Volume per atom, elastic constant C33, elastic constant C13 and formation energy for a set of crystals of space group P3m1 that contain nitrogen

Calculations with PET-OMat-S in UPET were carried out for 7 crystals of space group P3m1 that contain nitrogen, and the resulting volume per atom, elastic constant C33, elastic constant C13 and formation energy are collected in the table.

| crystal | volume per atom (Å³) | C33 (GPa) | C13 (GPa) | formation energy (eV/atom) |
|---|---|---|---|---|
| Al3Ga3SbN5 | 13.659 | 81 | 27 | -0.6748 |
| GaB2SbN2 | 11.971 | 322 | 90 | 0.3220 |
| HfMo2CN2 | 10.834 | 381 | 216 | -0.5561 |
| ScAl4BN6 | 10.544 | 385 | 100 | -1.2244 |
| ZrNb4AlN6 | 10.823 | 397 | 219 | -1.0903 |
| InBN2 | 10.758 | 493 | 102 | 0.1375 |
| Zr2WMo3N6 | 10.794 | 661 | 194 | -0.7038 |

The smallest volume per atom is obtained for ScAl4BN6 (10.544 Å³) and the largest volume per atom for Al3Ga3SbN5 (13.659 Å³). Volume per atom and elastic constant C33 run roughly against each other: the crystals with a larger volume per atom mostly have a lower elastic constant C33. A counterexample is given by Zr2WMo3N6 and ScAl4BN6. Although Zr2WMo3N6 has the larger volume per atom (10.794 Å³ against 10.544 Å³), a higher elastic constant C33 is obtained for it (661 GPa against 385 GPa). Similar volume per atom does not mean similar elastic constant C33 here: HfMo2CN2 and Zr2WMo3N6 are at 10.834 Å³ and 10.794 Å³ in volume per atom, but at 381 GPa and 661 GPa in elastic constant C33.